This table covers 10 crystals of space group R3 that contain oxygen. Listed are band gap and effective electron mass, calculated at the TPSS level with VASP 6.6.1. All structures had been relaxed with PBE before these calculations. Unlike the other columns, mean atomic mass follows from the formula alone.

```
crystal,band gap (eV),electron mass (mₑ),mean atomic mass (u)
Li2TaAsO6,2.8,0.71,36.6
LuAl2GaO6,4.1,0.35,39.5
LaFe2BiO6,0.5,2.07,55.6
Al3InO6,3.6,0.34,29.2
ScAl2GaO6,4.5,0.42,26.5
Hf2AgSbO6,3.0,1.18,68.3
Li2TaPO6,3.7,1.26,32.2
Li2TaSbO6,3.1,0.68,41.3
AgSn2SbO6,1.6,0.40,56.3
ScGaIn2O6,2.3,0.27,44.0
```

At the top of the band gap range is ScAl2GaO6 with 4.5 eV. At the bottom is LaFe2BiO6 with 0.5 eV. Crystals with a larger band gap mostly have a lower mean atomic mass. An exception: LuAl2GaO6 has a band gap of 4.1 eV against 3.6 eV for Al3InO6, so the larger value, but a mean atomic mass of 39.5 u against 29.2 u, which is higher. In the series Li2TaPO6 3.7 eV, Li2TaAsO6 2.8 eV, Li2TaSbO6 3.1 eV, only one element changes, but band gap neither rises nor falls throughout.